# Computed static permittivity, minimum optical phonon frequency and maximum zone-centre phonon frequency without LO shift in crystals of space group I-42m

The table below lists the static permittivity, minimum optical phonon frequency and maximum zone-centre phonon frequency without LO shift of 13 crystals of space group I-42m. I calculated all values with PBEsol in the unnamed code.

| crystal | static relative permittivity | min. optical phonon at Γ (cm⁻¹) | max. phonon at Γ, no LO shift (cm⁻¹) |
|---|---|---|---|
| LiAlCd2Se4 | 9.2 | 52.45 | 352 |
| BaNa2SiSe4 | 11.2 | 56.33 | 402 |
| BeCd3S4 | 9.6 | 61.16 | 505 |
| Hf3TiO8 | 47.3 | 67.75 | 736 |
| Zn2AlCuS4 | 9.0 | 85.65 | 430 |
| Zr3TiO8 | 42.6 | 98.24 | 730 |
| Zr2HfTiO8 | 39.5 | 100.86 | 733 |
| Be2InCuS4 | 9.7 | 108.95 | 549 |
| LiMg2GaS4 | 7.2 | 114.42 | 353 |
| Be2AlCuS4 | 8.3 | 125.67 | 569 |
| HfZnGa2N4 | 11.5 | 155.67 | 727 |
| Ga4CN2O | 12.1 | 164.20 | 765 |
| ZnGa2SiN4 | 10.1 | 181.08 | 800 |

A higher static permittivity tends to come with a higher maximum zone-centre phonon frequency without LO shift here, although the pattern is not strict. There are exceptions, such as BaNa2SiSe4 and Be2AlCuS4: BaNa2SiSe4 has the higher static permittivity (11.2 against 8.3), yet its maximum zone-centre phonon frequency without LO shift is lower (402 cm⁻¹ against 569 cm⁻¹). The highest static permittivity in the table belongs to Hf3TiO8 (47.3), the lowest to LiMg2GaS4 (7.2).